We calculated the volume per atom, formation energy and basal-plane lattice thermal conductivity at 300 K of 12 crystals that contain zinc with PET-OMat-S+D3(BJ) in UPET 0.3.1, and the table collects the results.

```
crystal             volume per atom (Å³)  formation energy (eV/atom)  basal-plane lattice thermal conductivity at 300 K (W/(m K))
Zn2HgTe2Se (I-4m2)                28.394                      −0.339                                                          1.6
ZnAgPS4 (I-4)                     21.459                      −0.441                                                          1.8
CsZnSb (P-6m2)                    35.806                      −0.317                                                          2.5
Zn2HgS3 (R3m)                     21.451                      −0.614                                                          2.9
Zn3HgSeS3 (R3m)                   21.720                      −0.640                                                          3.4
LiZnPS4 (I-4)                     20.507                      −0.761                                                          3.4
Zn2CdTe3 (P3m1)                   30.270                      −0.360                                                          3.6
Zn3TeS2 (P3m1)                    22.220                      −0.645                                                          8.8
Zn2TeSe (I-42d)                   25.321                      −0.511                                                         10.2
ZnSiN2 (R-3m)                      8.555                      −0.531                                                         15.7
ZnS (P6_3mc)                      19.469                      −0.874                                                         34.2
ZnS (R3m)                         19.467                      −0.874                                                         34.5
```

The highest basal-plane lattice thermal conductivity at 300 K belongs to ZnS (R3m), at 34.5 W/(m K). The lowest belongs to Zn2HgTe2Se, at 1.6 W/(m K). A higher formation energy tends to go with a lower basal-plane lattice thermal conductivity at 300 K in this table.

The tendency does not hold for ZnSiN2 and LiZnPS4. Although ZnSiN2 has the higher formation energy, −0.531 eV/atom compared with −0.761 eV/atom, its basal-plane lattice thermal conductivity at 300 K of 15.7 W/(m K) is higher than the 3.4 W/(m K) of LiZnPS4. Zn2CdTe3 and Zn2HgS3 also do not follow the rule. Judged by formation energy, Zn2CdTe3 ranks above Zn2HgS3 (−0.360 eV/atom against −0.614 eV/atom), whereas its basal-plane lattice thermal conductivity at 300 K is higher than that of Zn2HgS3, at 3.6 W/(m K) compared with 2.9 W/(m K).